**Table of formation energy, band gap and volume per atom for crystals of space group P1 that contain silicon**

The table lists the formation energy, band gap and volume per atom of 13 crystals of space group P1 that contain silicon, calculated with PBEsol in VASP.

```
crystal       formation energy (eV/atom)  band gap (eV)  volume per atom (Å³)
Co2NiPdSi4                         −0.57           0.00                11.500
Mg4SiGe2SnN8                       −0.80           2.56                11.982
ScInSiGeO7                         −2.49           3.33                12.241
SiGeO4                             −2.28           4.22                15.693
HfTi2Si3O12                        −3.00           4.15                16.348
ZrTi2Si3O12                        −2.99           4.14                16.373
Li4SiGeS6                          −0.99           2.61                19.529
Si3GeP4SeO                         −0.44           0.72                19.678
Ag4SiGeS6                          −0.30           0.70                20.950
SiSeS                              −0.53           2.51                23.605
SiSn                                0.20           0.00                23.735
SiSnSe2S2                          −0.43           1.64                26.452
SiSn3Se4S4                         −0.37           1.55                27.808
```

SiSn has the highest formation energy (0.20 eV/atom) and HfTi2Si3O12 the lowest formation energy (−3.00 eV/atom). Crystals with a higher formation energy tend to have a smaller band gap. SiSn3Se4S4 runs against this trend: its formation energy is higher than that of Co2NiPdSi4 (−0.37 eV/atom against −0.57 eV/atom), yet its band gap is larger (1.55 eV against 0.00 eV). Grouping the crystals by whether they contain oxygen gives a mean formation energy of −2.24 eV/atom for the 5 that do and −0.47 eV/atom for the others.

Calculations of this kind do not show whether all of these crystals can be made. Some of them exist only on paper.